# Data on effective electron mass and minimum direct gap for crystals that contain silver

Using GPAW 26.7.0 at the WC level, we calculated the effective electron mass and minimum direct gap of 6 crystals that contain silver. The table summarizes the results. The crystal structures were relaxed beforehand with PBEsol. The column of mean atomic mass is derived from the formula alone.

```
crystal     structure  electron mass (mₑ)  mean atomic mass (u)  minimum direct gap (eV)
LiIn2AgS4         I-4               0.182                    59                     1.22
Ag6HgCl8        Fm-3m               0.284                    75                     0.75
Cu2AgI3         I-4m2               0.140                   103                     1.02
LiTa2AgO6          R3               0.860                    57                     2.17
LiIn2AgSe4        I-4               0.106                    83                     0.75
LiIn2AgTe4        I-4               0.098                   107                     0.79
```

In most cases, the effective electron mass is smaller where the mean atomic mass is higher. Compared with LiIn2AgS4, Ag6HgCl8 has a higher mean atomic mass, 75 u against 59 u, and nevertheless a larger effective electron mass, 0.284 mₑ against 0.182 mₑ. The mean effective electron mass is 0.129 mₑ among the 3 crystals that contain indium and 0.428 mₑ among the others. Along the series LiIn2AgS4 0.182 mₑ, LiIn2AgSe4 0.106 mₑ, LiIn2AgTe4 0.098 mₑ, where one element moves down its group, the effective electron mass falls at each step. At the extremes of effective electron mass lie LiTa2AgO6, with 0.860 mₑ, and LiIn2AgTe4, with 0.098 mₑ.